## Calculated bulk modulus and minimum optical phonon frequency for crystals of space group Pmma

The table lists the bulk modulus and minimum optical phonon frequency of 16 crystals of space group Pmma. I calculated all values with PET-OMat-S in UPET 0.3.1.

<table>
<tr><th>crystal</th><th>bulk modulus (GPa)</th><th>min. optical phonon at Γ (cm⁻¹)</th></tr>
<tr><td>LuInCo2</td><td>93.72</td><td>68</td></tr>
<tr><td>Fe3Co</td><td>155.55</td><td>112</td></tr>
<tr><td>FeCoNi2</td><td>180.18</td><td>140</td></tr>
<tr><td>MnCo2Ni</td><td>94.95</td><td>140</td></tr>
<tr><td>InNi2Sb</td><td>103.79</td><td>61</td></tr>
<tr><td>RuWO5</td><td>231.95</td><td>90</td></tr>
<tr><td>MnFe2Ni3</td><td>108.69</td><td>109</td></tr>
<tr><td>VWN2</td><td>339.45</td><td>-42</td></tr>
<tr><td>HfNiSi2</td><td>134.62</td><td>90</td></tr>
<tr><td>Al2CoNi</td><td>164.51</td><td>83</td></tr>
<tr><td>NbPdSi2</td><td>133.57</td><td>75</td></tr>
<tr><td>TiNbCo4</td><td>194.86</td><td>25</td></tr>
<tr><td>ZrTaCu2</td><td>141.78</td><td>49</td></tr>
<tr><td>ZrTiGe2</td><td>110.90</td><td>24</td></tr>
<tr><td>ZrNbCu2</td><td>132.01</td><td>37</td></tr>
<tr><td>SiGe</td><td>72.18</td><td>102</td></tr>
</table>

Knowing the minimum optical phonon frequency of a crystal in this set says little about its bulk modulus. The mean minimum optical phonon frequency is 120 cm⁻¹ for the 3 crystals that contain iron and 62 cm⁻¹ for all other crystals in the table. The phonon frequencies follow the usual convention: an imaginary frequency is written as a negative value, and any such value shows that this form of the structure is not stable.